# Calculated values of minimum direct gap, minimum optical phonon frequency and bulk modulus across crystals that contain phosphorus

The table that follows reports the minimum direct gap, minimum optical phonon frequency and bulk modulus of 6 crystals that contain phosphorus, each calculated with PW91 in SIESTA 5.4.2.

| crystal | minimum direct gap (eV) | min. optical phonon at Γ (cm⁻¹) | bulk modulus (GPa) |
|---|---|---|---|
| Al3P2N (I-4m2) | 0.834 | 126.74 | 100 |
| KHfPBr2 (P-6m2) | 0.974 | 54.00 | 40 |
| Cd4PTe2Br (Pmm2) | 0.311 | 23.17 | 30 |
| Al4As3P (Cm) | 1.833 | 78.82 | 72 |
| Mg3P2 (P-3m1) | 1.685 | 168.03 | 60 |
| AlIn2SbP2 (I-4m2) | 0.284 | 44.97 | 56 |

Of all the entries, Al3P2N reaches the highest bulk modulus, 100 GPa, whereas Cd4PTe2Br shows the lowest, 30 GPa. As a rule, though not without exceptions, a higher minimum optical phonon frequency goes along with a higher bulk modulus in this set. Compare KHfPBr2 with AlIn2SbP2. The minimum optical phonon frequency is higher for KHfPBr2 (54.00 cm⁻¹ against 44.97 cm⁻¹), but the bulk modulus of KHfPBr2 is lower (40 GPa against 56 GPa). The mean bulk modulus is 76 GPa among the 3 crystals that contain aluminium and 43 GPa among the rest.